With PET-MAD-S 1.6 in UPET 0.3.1, we calculate the shear modulus and volume per atom of 10 crystals of space group P1 that contain arsenic and list them below. The formula fixes the mean atomic mass, so no calculation enters it.

```
crystal        mean atomic mass (u)  shear modulus (GPa)  volume per atom (Å³)
In10Sb3As6P                    99.7                   24                29.932
Zn2Pb2SbAsP2                  100.5                   27                26.561
Ga2In4Sb3AsP2                  91.7                   28                28.387
Ga2In2SbAsP2                   78.5                   32                25.618
Zn2Sn2SbAsP2                   78.4                   33                25.267
AlGa2In2As5                    77.1                   34                24.922
Zn2Ge2SbAsP2                   66.8                   40                22.504
Zn2Si2SbAsP2                   55.7                   45                21.477
AlBSbAs                        58.6                   50                20.799
Ga2InB3As2P4                   46.7                   64                17.243
```

Crystals with a larger volume per atom mostly have a lower shear modulus. The tendency fails for Ga2In4Sb3AsP2 against Zn2Pb2SbAsP2: the volume per atom of Ga2In4Sb3AsP2 is larger (28.387 Å³ versus 26.561 Å³), and still its shear modulus is higher (28 GPa versus 27 GPa). Of all entries, Ga2InB3As2P4 shows the highest shear modulus (64 GPa), while In10Sb3As6P shows the lowest shear modulus (24 GPa). In the series Zn2Si2SbAsP2 45 GPa, Zn2Ge2SbAsP2 40 GPa, Zn2Sn2SbAsP2 33 GPa, Zn2Pb2SbAsP2 27 GPa, one element moves down a group, and the shear modulus falls at each step.